The following table gives calculated values for the volume per atom, density and band gap of 14 crystals that contain aluminium. All values come from PBE+D3(BJ) calculations performed in SIESTA. Calculations with PBE+D3(BJ) tend to give band gaps below the measured values.

| crystal | volume per atom (Å³) | density (g/cm³) | band gap (eV) |
|---|---|---|---|
| Al6SbAsP4 (Cm) | 22.148 | 3.01 | 1.10 |
| Al3GaP4 (P-43m) | 20.476 | 2.78 | 1.60 |
| AlB3N4 (P-43m) | 7.000 | 3.42 | 3.64 |
| Al3BP4 (P-43m) | 18.062 | 2.48 | 1.08 |
| AlAgO2 (P6_3/mmc) | 11.201 | 6.18 | 1.48 |
| AlGa3In2Sb6 (P3m1) | 31.408 | 5.27 | 0.00 |
| GaAl3As4 (P-43m) | 23.200 | 4.03 | 1.18 |
| GaAlP2 (R3m) | 20.538 | 3.21 | 1.57 |
| GaAlAs2 (P3m1) | 23.169 | 4.42 | 0.83 |
| Al4C3 (R-3m) | 11.488 | 2.97 | 1.27 |
| AlInBi2 (F-43m) | 35.578 | 6.53 | 0.00 |
| AlAgS2 (I-42d) | 21.123 | 3.91 | 2.18 |
| AlGa2InP4 (I-42m) | 21.794 | 3.86 | 1.50 |
| Al2GaSe2S (Cm) | 23.788 | 3.65 | 1.23 |

As a rule, those crystals whose volume per atom is larger have a band gap that is smaller. An exception is AlAgS2 compared with AlAgO2. Its volume per atom is larger: 21.123 Å³ versus 11.201 Å³. Its band gap is larger: 2.18 eV versus 1.48 eV.